## Calculated effective hole mass, effective electron mass and mean nearest-neighbour distance of crystals that contain gallium

Listed below are 11 crystals that contain gallium. For each, the effective hole mass, effective electron mass and mean nearest-neighbour distance were calculated with vdW-DF-cx, using SIESTA 5.4.2.

```
crystal	hole mass (mₑ)	electron mass (mₑ)	mean nearest-neighbour distance (Å)
GaAsP2S6 (R3)	0.9	1.16	2.213
Ga4TeSe3 (P3m1)	0.2	0.08	2.507
Al2Ga2InP5 (Imm2)	0.3	0.35	2.402
GaSBr (Pmmn)	0.7	0.56	2.465
GaAlN2 (P3m1)	0.6	0.22	1.919
Ga6In2Te3Se5 (P3m1)	0.1	0.07	2.570
Ga3P2N (Cmc2_1)	0.3	0.13	2.121
GaAlSb2 (Cm)	0.1	0.05	2.678
Li3Al2GaO6 (C2/m)	1.4	0.49	1.986
GaInS2 (P-6m2)	0.3	0.15	2.462
GaAlP2 (Cm)	0.3	0.30	2.382
```

GaAlSb2 has the largest mean nearest-neighbour distance, with 2.678 Å. GaAlN2 has the smallest, with 1.919 Å. The effective hole mass mostly falls as the mean nearest-neighbour distance rises. Crystals with a larger mean nearest-neighbour distance usually show a smaller effective hole mass. GaSBr and Ga3P2N go against this tendency. GaSBr has the larger mean nearest-neighbour distance of the two (2.465 Å against 2.121 Å). Yet its effective hole mass is larger (0.7 mₑ against 0.3 mₑ).